# Computed band gap on the k-point mesh and net spin moment per atom for crystals that contain lanthanum

Using VASP 6.6.1 at the r2SCAN level, the band gap on the k-point mesh and net spin moment per atom were worked out for 9 crystals that contain lanthanum, as the table shows. The structures used here had first been relaxed with PBE+U. Gaps under 0.1 eV are given as zero. No calculation was needed for the mean atomic mass, which followed from each formula.

| crystal | structure | gap on the k-point mesh (eV) | mean atomic mass (u) | net moment per atom (μB) |
|---|---|---|---|---|
| BaLaFe4O7 | P6_3mc | 0.0 | 47.0 | 0.59 |
| SrLaVO4 | Aem2 | 0.4 | 48.8 | 0.29 |
| LaVSO6 | C2/c | 0.9 | 35.3 | 0.22 |
| La2V3Ag2O10 | I4/mmm | 0.0 | 47.4 | 0.18 |
| LaCo7O12 | Im-3 | 0.6 | 37.2 | 0.10 |
| La4MnFe3O12 | P-1 | 0.1 | 48.5 | 0.05 |
| La3VSnO8 | Cmcm | 2.1 | 55.0 | 0.00 |
| La3CoSnO8 | Cmcm | 1.0 | 55.6 | 0.00 |
| BaLaVO4 | I4mm | 0.2 | 55.9 | 0.00 |

Broadly, the crystals with the larger net spin moments per atom were those with the lower mean atomic masses. The tendency did not hold for SrLaVO4 and LaCo7O12. Although SrLaVO4 had the larger net spin moment per atom, 0.29 μB against 0.10 μB, its mean atomic mass was higher (48.8 u against 37.2 u).